Below are the Fermi velocity and density of states near the Fermi level of 8 crystals of space group R3m. We calculated them with LDA, using FLEUR. The structures were relaxed beforehand with r2SCAN. The mean atomic mass is not a calculated result. It follows directly from the formula.

| crystal | mean Fermi velocity (×10⁵ m/s) | mean atomic mass (u) | DOS within 0.2 eV of the Fermi level (states/eV per atom) |
|---|---|---|---|
| VWPC | 3.5 | 69.4 | 0.5 |
| VWCS | 3.5 | 69.7 | 0.7 |
| TaMoSiC | 3.7 | 79.2 | 0.8 |
| ZrVCN | 3.9 | 42.0 | 0.5 |
| HfVCN | 3.9 | 63.9 | 0.5 |
| TiVCN | 4.2 | 31.2 | 0.4 |
| SiGeSn2 | 5.1 | 84.5 | 0.2 |
| HfMoCN | 5.2 | 75.1 | 0.4 |

Compare the Fermi velocity with the density of states near the Fermi level. In most cases the crystal whose Fermi velocity is higher has the lower density of states near the Fermi level. Compare TaMoSiC and VWPC. TaMoSiC has the higher Fermi velocity, 3.7 ×10⁵ m/s against 3.5 ×10⁵ m/s. But its density of states near the Fermi level, 0.8 states/eV per atom, is higher than the 0.5 states/eV per atom of VWPC. The highest density of states near the Fermi level belongs to TaMoSiC, with 0.8 states/eV per atom. The lowest density of states near the Fermi level belongs to SiGeSn2, with 0.2 states/eV per atom.